Listed below are the band gap and electronic permittivity of 11 crystals that contain sulfur, as calculated using r2SCAN+D3(BJ)-ATM and the unnamed code. These calculations were performed on structures relaxed earlier with r2SCAN.

| crystal | structure | band gap (eV) | electronic relative permittivity |
|---|---|---|---|
| Na2SO4 | Fddd | 5.938 | 2.2 |
| Mg2SeS | I-42d | 3.635 | 4.0 |
| CuCSN | P6_3mc | 2.172 | 4.6 |
| BaZnSO | Cmcm | 2.686 | 4.8 |
| MgZnSeS | Cc | 2.923 | 4.9 |
| BaCdSO | Cmcm | 2.207 | 5.0 |
| Ga2TeS2 | I4_1md | 2.485 | 5.8 |
| Zn2SeS | I-42d | 2.241 | 5.9 |
| InAgS2 | R-3m | 1.421 | 6.3 |
| Sc2S3 | C2/m | 1.437 | 7.2 |
| LaNbS4 | I4_1/a | 1.583 | 7.6 |

The data indicate an inverse tendency: where the band gap is larger, the electronic permittivity is mostly lower. An exception is Ga2TeS2: its band gap (2.485 eV) is larger than that of CuCSN (2.172 eV), yet its electronic permittivity (5.8) is higher than that of CuCSN (4.6). The band gap is largest for Na2SO4 (5.938 eV) and smallest for InAgS2 (1.421 eV). Averaged over the 3 crystals that contain oxygen, the band gap is 3.610 eV, and over the others 2.237 eV. Some of the crystals considered here exist only on paper, and calculations of this type cannot show whether all of them can be made.